Computed band gap and maximum atomic spin moment for crystals of space group C2

We calculated the band gap and maximum atomic spin moment of 8 crystals of space group C2 with HSE06, using the unnamed code, and collected the results in this table. These calculations start from structures that were relaxed with PBE beforehand. No calculation is needed for the mean atomic mass, since the formula fixes it.

| crystal | mean atomic mass (u) | band gap (eV) | max. spin moment of an atom (μB) |
|---|---|---|---|
| CsVAs2Te7 | 111.5 | 0.6 | 1.94 |
| Co3RuN | 58.4 | 0.0 | 2.08 |
| KCrP2S7 | 34.3 | 2.9 | 2.82 |
| Fe3RuN | 56.5 | 0.0 | 3.05 |
| CsMnAs2Te7 | 111.9 | 0.0 | 3.82 |
| V2MnNiO7 | 29.8 | 1.6 | 4.02 |
| V2MnFeO7 | 29.5 | 1.0 | 4.07 |
| V2MnCdO7 | 34.7 | 2.4 | 4.13 |

On average, the band gap is 1.7 eV for the 3 crystals that contain oxygen and 0.7 eV for the rest. There is a general tendency here: the band gap is mostly smaller where the mean atomic mass is higher. Not every pair fits. The mean atomic mass of CsVAs2Te7 is higher than that of Fe3RuN (111.5 u against 56.5 u), and still the band gap of CsVAs2Te7 is larger (0.6 eV against 0.0 eV).